**Maximum shift of a host atom, outward shift of the neighbours and defect formation energy in a set of point defects in crystals that contain cadmium**

The table below lists the maximum shift of a host atom, outward shift of the neighbours and defect formation energy of 9 point defects in crystals that contain cadmium, all calculated with r2SCAN in the unnamed code.

\begin{tabular}{lrrrrr}
\hline
crystal & crystal structure & defect & max. shift of a host atom (Å) & mean outward shift of neighbours (Å) & defect formation energy (eV) \\
\hline
Cd3Se2S & Cm & Cd vacancy (site 6 of 6), cell of 35 atoms & 0.197 & -0.09 & 4.12 \\
ZnCd5Se2S4 & Cm & Cd vacancy (site 2 of 5), cell of 23 atoms & 0.171 & -0.07 & 4.00 \\
ZnCdTeSe & Cm & Cd-on-Te antisite (site 2 of 3), cell of 24 atoms & 0.826 & -0.06 & 3.02 \\
Cd2SeS & P4/mmm & S-on-Se antisite, cell of 32 atoms & 0.055 & -0.05 & -0.22 \\
Mg3Cd3Te2S4 & Pm & Mg vacancy (site 1 of 3), cell of 23 atoms & 0.456 & -0.03 & 4.98 \\
MgCd5S6 & P3m1 & Cd vacancy (site 3 of 5), cell of 47 atoms & 0.115 & -0.01 & 4.60 \\
Cr2CdS4 & spinel & Cr vacancy, cell of 27 atoms & 0.162 & 0.13 & 5.59 \\
Cd3Cu2Sn3O8 & C2 & Cd-on-Sn antisite (site 1 of 2), cell of 32 atoms & 0.488 & 0.13 & 1.15 \\
AlCd2AgTe4 & Pmm2 & Te-on-Cd antisite, cell of 32 atoms & 0.476 & 0.21 & 2.16 \\
\hline
\end{tabular}

The Cr vacancy in Cr2CdS4 has the highest defect formation energy here, 5.59 eV, while the S-on-Se antisite in Cd2SeS has the lowest defect formation energy, -0.22 eV. Sorting by defect formation energy leaves the maximum shift of a host atom without a clear pattern. If we split the table, the 6 crystals that contain sulfur come to a mean defect formation energy of 3.85 eV, compared with 2.11 eV for the others.

The defect energies are for neutral defects, with atoms exchanged with the pure elements.